This entry collects the substitution energy, distance to the site's neighbours, maximum gap near the Fermi level and change in volume per atom of 8 sulfur-doped crystals. The values are results of PBEsol calculations performed with VASP.

```
crystal	crystal structure	defect	substitution energy (eV)	mean distance to neighbours (Å)	max. gap near the Fermi level (eV)	change in volume (%)
Cs2YAgCl6	Fm-3m	S-doped, cell of 30 atoms	2.8	2.5230	3.274	-0.33
ZrCdN2	R-3m	S-doped, cell of 28 atoms	0.7	2.5945	1.763	4.14
AgBr	rock salt	S-doped, cell of 32 atoms	1.0	2.5284	0.404	-0.52
Ga2AsP	P-4m2	S-doped, cell of 32 atoms	0.5	2.4619	0.831	1.00
La2SeO2	P-3m1	S-doped, cell of 30 atoms	-0.3	3.0560	2.354	-0.75
Sc2InN3	Immm	S-doped, cell of 30 atoms	1.3	2.4799	1.123	3.48
BN	wurtzite	S-doped, cell of 36 atoms	8.3	1.8014	3.970	4.18
MgSe	wurtzite	S-doped, cell of 36 atoms	-0.4	2.4695	2.546	-0.83
```

The substitution energy ranges from -0.4 eV for S-doped MgSe to 8.3 eV for S-doped BN. As a rule, the change in volume per atom and the substitution energy rise together in this table, although individual crystals may depart from this. Compare S-doped ZrCdN2 and S-doped Cs2YAgCl6: the change in volume per atom is larger for S-doped ZrCdN2 (4.14 % against -0.33 %), whereas the substitution energy of S-doped ZrCdN2 is lower (0.7 eV against 2.8 eV). This does not follow the tendency. A mean substitution energy of 3.4 eV is found for the 3 crystals that contain nitrogen, and one of 0.7 eV for all other crystals in the table. The energies given here are for neutral defects and assume exchange of atoms with the pure elements.